# Crystals that contain oxygen and their calculated band gap and formation energy

The table below lists 12 crystals that contain oxygen with their band gap and formation energy. All of these values come from PBEsol calculations run in VASP.

| crystal | structure | band gap (eV) | formation energy (eV/atom) |
|---|---|---|---|
| BaCaHf2O6 | I-42m | 4.08 | -3.456 |
| La2ScAlO6 | R3 | 3.94 | -3.288 |
| TaVAl2O8 | I-4 | 1.98 | -2.712 |
| Sc2AsPO8 | I-4m2 | 4.12 | -2.672 |
| ScAl4Ga2InO12 | Pm | 2.90 | -2.623 |
| Be3PbO4 | P-62c | 3.31 | -2.332 |
| Ba3CaRu2O9 | P-3m1 | 0.00 | -2.221 |
| Cs6I4O | R-3c | 2.07 | -1.558 |
| LiAgCO3 | P2_1/c | 1.93 | -1.350 |
| TaMnSe2O2 | Cmmm | 0.00 | -1.322 |
| RbKHgO2 | Cmcm | 2.14 | -1.092 |
| Li5PO | F-43m | 0.75 | -0.782 |

Roughly speaking, the crystals with the larger band gap are the ones with the lower formation energy, though there are exceptions. Not every pair fits. For RbKHgO2 the band gap is 2.14 eV and for Ba3CaRu2O9 it is 0.00 eV, so RbKHgO2 is ahead there. Its formation energy, however, is higher: -1.092 eV/atom for RbKHgO2, -2.221 eV/atom for Ba3CaRu2O9.

Be3PbO4 and TaVAl2O8 break the pattern too. Be3PbO4 has the larger band gap of the two (3.31 eV against 1.98 eV), but its formation energy of -2.332 eV/atom is higher than the -2.712 eV/atom of TaVAl2O8. Of all the crystals here, Li5PO has the highest formation energy, at -0.782 eV/atom, and BaCaHf2O6 has the lowest, at -3.456 eV/atom. Group the crystals into those that contain aluminium, 3 of them, and the others. The mean formation energy is -2.874 eV/atom for the first group and -1.865 eV/atom for the second.

With PBEsol, calculated band gaps usually come out smaller than the measured values.